A table of maximum gap near the Fermi level and maximum atomic spin moment for point defects in crystals that contain oxygen

Using VASP 6.6.1 with HSEsol, we obtained the maximum gap near the Fermi level and maximum atomic spin moment of 14 point defects in crystals that contain oxygen, listed below. The crystal structures were relaxed beforehand with PBE.

| crystal | crystal structure | defect | max. gap near the Fermi level (eV) | max. spin moment of an atom (μB) |
|---|---|---|---|---|
| LaCrO3 | R-3c | Ni-doped, cell of 30 atoms | 3.13 | 2.8 |
| ZnBeO2 | P3m1 | Zn vacancy, cell of 35 atoms | 3.00 | 0.5 |
| AlCo2O4 | Imma | Zn-doped, cell of 28 atoms | 2.97 | 2.7 |
| LiCoO2 | R-3m | Cl-doped, cell of 28 atoms | 2.28 | 0.4 |
| GeSnO4 | Cmmm | Al-doped, cell of 24 atoms | 2.04 | 0.1 |
| ZnIn2O4 | spinel | Zn-on-In antisite, cell of 28 atoms | 1.76 | 0.1 |
| AlGaAg2O4 | P-3m1 | Zn-doped, cell of 32 atoms | 1.76 | 0.1 |
| NbPO5 | P4/nmm | P vacancy, cell of 27 atoms | 1.72 | 1.0 |
| Ba2ScTaO6 | P4/mmm | H interstitial, cell of 31 atoms | 1.68 | 0.3 |
| GeSn3O8 | Immm | Ga-doped, cell of 24 atoms | 1.68 | 0.1 |
| Na5ReO6 | C2/m | 20% Mg | 1.63 | 0.8 |
| FeHO2 | Pnma | H interstitial, cell of 33 atoms | 1.38 | 4.2 |
| MoBr2O2 | – | 12.5% Cl, sheet | 0.77 | 0.6 |
| BiFeO3 | R3c | Bi vacancy, cell of 29 atoms | 0.61 | 4.1 |

We find no clear connection between the maximum atomic spin moment and the maximum gap near the Fermi level in this set.